Crystals that contain mercury compared by effective hole mass and band gap

Using VASP 6.6.1 with TASK, effective hole mass and band gap were calculated for 8 crystals that contain mercury. The table gives the results. All calculations start from structures relaxed with PBEsol. No calculation lies behind the mean atomic mass. It is fixed by the composition in the formula.

\begin{tabular}{lrrrr}
\hline
crystal & structure & hole mass (mₑ) & mean atomic mass (u) & band gap (eV) \\
\hline
GaCuHg2Te4 & I-4 & 0.1 & 130.61 & 0.368 \\
GaAgHg2Te4 & I-4 & 0.1 & 136.15 & 0.381 \\
Tl2HgSiTe4 & I-42m & 0.5 & 143.48 & 0.978 \\
ZnHgSeS & P3m1 & 0.3 & 94.25 & 1.332 \\
LiGaHg2Te4 & I-4 & 0.3 & 123.53 & 1.347 \\
GaInHgTe4 & I-4 & 0.2 & 127.93 & 1.500 \\
CaMg2Hg3O6 & C2/m & 1.4 & 65.54 & 3.169 \\
Ca2MgHg3O6 & C2/m & 1.4 & 66.85 & 3.337 \\
\hline
\end{tabular}

Crystals with a larger band gap mostly have a larger effective hole mass as well, though not in every case. GaInHgTe4 and Tl2HgSiTe4 go against this: GaInHgTe4 has the larger band gap (1.500 eV against 0.978 eV), yet its effective hole mass is smaller, 0.2 mₑ against 0.5 mₑ. Averaged over the 5 crystals that contain tellurium, the effective hole mass is 0.2 mₑ, against 1.0 mₑ for the rest.